The table below collects the calculated distance to the site's neighbours and density of states near the Fermi level of 9 phosphorus-doped crystals, obtained with r2SCAN in VASP.

| crystal | crystal structure | defect | mean distance to neighbours (Å) | DOS within 0.4 eV of the Fermi level (states/eV per atom) |
|---|---|---|---|---|
| VB2 | P6/mmm | P-doped, cell of 24 atoms | 1.862 | 0.4 |
| MgSe2 | P6_3/mmc | P-doped, cell of 24 atoms | 2.248 | 0.2 |
| W2MoC3 | P-6m2 | P-doped, cell of 24 atoms | 2.314 | 0.2 |
| TaC | P6_3mc | P-doped, cell of 32 atoms | 2.388 | 0.4 |
| ZrTi2C3 | P-3m1 | P-doped, cell of 24 atoms | 2.395 | 0.2 |
| HfTa3C4 | Pm-3m | P-doped, cell of 32 atoms | 2.424 | 0.3 |
| Hf2SiAs3 | P-4m2 | P-doped, cell of 24 atoms | 2.659 | 0.3 |
| AgBiTe2 | R-3m | P-doped, cell of 28 atoms | 2.778 | 0.3 |
| In2TeSe | R-3m | P-doped, cell of 28 atoms | 2.811 | 0.4 |

Here the distance to the site's neighbours and the density of states near the Fermi level appear to vary independently of each other. Across the table, the distance to the site's neighbours is largest for P-doped In2TeSe (2.811 Å) and smallest for P-doped VB2 (1.862 Å).